# Computed band gaps of crystals of three elements

For 11 crystals of three elements we calculated the band gaps with mBJ in VASP 6.6.1, and the table collects the results. The crystal structures were relaxed beforehand with PBEsol, and these calculations start from those structures. The mean atomic mass is just the formula's atomic masses averaged, so it is not an output of the calculations.

| crystal | mean atomic mass (u) | band gap (eV) |
|---|---|---|
| InAsO4 (I4_1/a) | 42 | 3.6 |
| AlBiO4 (P-42_1m) | 50 | 1.6 |
| NaTaS3 (R3c) | 60 | 1.3 |
| CdSnSe2 (R-3m) | 97 | 0.4 |
| OsSnTe (Pmn2_1) | 146 | 0.7 |
| Mg3Zn5O8 (Cm) | 33 | 3.3 |
| YPO4 (I4_1/amd) | 31 | 7.5 |
| ZnSnN2 (R3m) | 53 | 0.0 |
| MgZnO2 (Pmc2_1) | 30 | 3.9 |
| Pb6SeS5 (C2/m) | 124 | 0.9 |
| HfSn3O8 (P-4m2) | 55 | 2.7 |

- The band gap spans from 0.0 eV for ZnSnN2 up to 7.5 eV for YPO4.
- If you sort by mean atomic mass, the band gap tends to drop as you go along. It is a tendency, not a strict rule.
- Pb6SeS5 and ZnSnN2 go against the trend. Pb6SeS5 has the higher mean atomic mass of the two (124 u versus 53 u), but its band gap of 0.9 eV is larger than the 0.0 eV we get for ZnSnN2.
- The 6 crystals that contain oxygen have a mean band gap of 3.8 eV. For the rest, the mean is 0.7 eV.